Calculated change in volume per atom and distance to the site's neighbours for point defects in crystals that contain aluminium

We calculated the change in volume per atom and distance to the site's neighbours of 19 point defects in crystals that contain aluminium with PBE, using VASP 6.6.1. The table shows the results.

```
crystal      crystal structure                      defect  change in volume (%)  mean distance to neighbours (Å)
AlIn6As2P5                 R3m                    16.7% Si                -3.460                            2.446
Al3GaB2P6                   Cm  Ni-doped, cell of 36 atoms                -2.039                            2.192
AlGaInP3                  P3m1  Zn-doped, cell of 24 atoms                -0.451                            2.407
Al2SbP                   P-4m2  Te-doped, cell of 32 atoms                -0.287                            2.746
MgAl2C2                  P-3m1  Cu-doped, cell of 45 atoms                 0.101                            2.676
Al5Sb2As2P                  Cm  Ge-doped, cell of 30 atoms                 0.125                            2.474
Al3InO6                     R3  Si-doped, cell of 40 atoms                 0.404                            1.830
AlIn5N6                   P3m1  Pb-doped, cell of 36 atoms                 1.202                            2.234
AlGaIn2O6                P-6m2  Hg-doped, cell of 30 atoms                 1.249                            2.330
Al4CuPt                   Cmme  In-doped, cell of 36 atoms                 1.325                            3.107
AlGa2As2N                   Pm  Cd-doped, cell of 24 atoms                 1.331                            2.531
GaAl3As4                    Pm                    16.7% Ge                 1.809                            2.539
AlCuO2                P6_3/mmc  Ge-doped, cell of 32 atoms                 2.449                            1.979
Al2Ga2InAs5               Imm2  Sn-doped, cell of 30 atoms                 2.589                            2.695
Al3Ga3AsP5                Pmm2  Sn-doped, cell of 24 atoms                 3.239                            2.618
Al2O3                     R-3c  Cd-doped, cell of 40 atoms                 3.486                            2.191
Al4C3                     R-3m  Pb-doped, cell of 28 atoms                 4.882                            2.185
Al2SiO5                    P-1  Sn-doped, cell of 32 atoms                 5.517                            2.189
GaAlN2                   P-4m2                      25% Si                22.522                            2.335
```

GaAlN2 with 25% Si has the largest change in volume per atom in the table, 22.522 %, and AlIn6As2P5 with 16.7% Si has the smallest, -3.460 %. No clear connection between the distance to the site's neighbours and the change in volume per atom can be seen in this table. With a distance to the site's neighbours of 2.330 Å, Hg-doped AlGaIn2O6 is very close to GaAlN2 with 25% Si (2.335 Å), but its change in volume per atom of 1.249 % differs clearly from the 22.522 % of GaAlN2 with 25% Si. On average, the change in volume per atom is 8.352 % for the 3 crystals that contain nitrogen and 1.309 % for the rest.